**Crystals with the rock-salt structure, computed lattice parameter a, formation energy and density**

Calculated values of lattice parameter a, formation energy and density for 8 crystals with the rock-salt structure follow. Method: MACE-MPA-0. Program: MACE 0.3.16.

```
crystal  a (Å)  formation energy (eV/atom)  density (g/cm³)
BaTe     7.083                     −1.8136            4.953
PdS      5.064                     −0.1537            7.082
PdO      4.519                     −0.1170            8.809
BaO      5.591                     −2.5939            5.828
BP       4.345                      0.6056            3.383
ZnS      5.093                     −0.5058            4.901
BaSe     6.669                     −2.0537            4.843
BaS      6.463                     −2.0846            4.167
```

Range of the formation energy: from −2.5939 eV/atom for BaO to 0.6056 eV/atom for BP. In most cases, the lattice parameter a is smaller where the formation energy is higher. BaTe has a higher formation energy than BaO (−1.8136 eV/atom against −2.5939 eV/atom). Its lattice parameter a is nevertheless larger: 7.083 Å against 5.591 Å.